**The mean nearest-neighbour distance and band gap of crystals that contain magnesium**

For 8 crystals that contain magnesium, we calculated the mean nearest-neighbour distance and band gap with PBE in Quantum ESPRESSO 7.5, and the results are listed in the table. Do not confuse the mean atomic mass with the calculated values. It is taken from the formula.

| crystal | structure | mean nearest-neighbour distance (Å) | mean atomic mass (u) | band gap (eV) |
|---|---|---|---|---|
| LaMgAg2 | Heusler | 3.15 | 95 | 0.0 |
| Mg2Cd3SeS4 | R3m | 2.52 | 59 | 1.5 |
| MgCu2Te2 | P-4m2 | 2.71 | 81 | 0.0 |
| MgPbSe2 | R-3m | 2.87 | 97 | 0.8 |
| Li2MgPbP2O8 | P-3 | 1.74 | 31 | 4.8 |
| MgCu3O4 | P-43m | 1.97 | 35 | 0.0 |
| MgBe | Pmma | 2.53 | 17 | 0.0 |
| CaLi2MgP2O8 | P-3 | 1.72 | 19 | 5.6 |

You will see that mean atomic mass and mean nearest-neighbour distance tend to rise together: where the mean atomic mass is higher, the mean nearest-neighbour distance is mostly larger as well. Li2MgPbP2O8 and MgBe run against this: Li2MgPbP2O8 has the higher mean atomic mass (31 u against 17 u), yet its mean nearest-neighbour distance is smaller (1.74 Å against 2.53 Å).